Calculated Young's modulus, bulk modulus and mean nearest-neighbour distance of crystals of four elements

We look at the Young's modulus, bulk modulus and mean nearest-neighbour distance of 16 crystals of four elements. The numbers are calculated, not measured. The method is PET-OMAD-S, and the program is UPET.

| crystal | Young's modulus (GPa) | bulk modulus (GPa) | mean nearest-neighbour distance (Å) |
|---|---|---|---|
| HfTiCN (Cm) | 415.1 | 245 | 2.17 |
| B3AsPN (P3m1) | 279.6 | 177 | 1.80 |
| Ba2VInO6 (P4/mmm) | 197.7 | 139 | 2.12 |
| Al3Ga3As2N4 (Cm) | 194.7 | 134 | 2.02 |
| Ti2Ta3Si2C3 (R3m) | 129.8 | 193 | 2.25 |
| Al2In4AsP5 (Pm) | 82.8 | 68 | 2.45 |
| Al4Ga2As3N3 (P3m1) | 78.9 | 97 | 2.08 |
| GaIn3As2P2 (P-4m2) | 76.0 | 62 | 2.52 |
| In8As4P3N (R3m) | 70.8 | 61 | 2.45 |
| MgSnPbSe3 (P3m1) | 65.3 | 53 | 2.87 |
| Pb4TeSeS2 (R3m) | 62.0 | 49 | 3.02 |
| CdPb2Te2S (P-3m1) | 53.1 | 48 | 2.98 |
| ZnCd2TeSe2 (P3m1) | 45.5 | 50 | 2.57 |
| In2CuAgSe4 (I-4) | 42.9 | 56 | 2.48 |
| BiSb3Te5Se (Imm2) | 29.3 | 47 | 3.04 |
| Tl2SnPbTe4 (C2/m) | 28.8 | 37 | 3.11 |

- Look at the mean nearest-neighbour distance and the bulk modulus side by side. Where the mean nearest-neighbour distance is larger, the bulk modulus is mostly lower.
- An exception appears with HfTiCN and Al3Ga3As2N4. Of the two, HfTiCN has the larger mean nearest-neighbour distance: 2.17 Å versus 2.02 Å. Its bulk modulus, however, is higher: 245 GPa versus 134 GPa.
- Tl2SnPbTe4 has the largest mean nearest-neighbour distance here, 3.11 Å. B3AsPN has the smallest, 1.80 Å.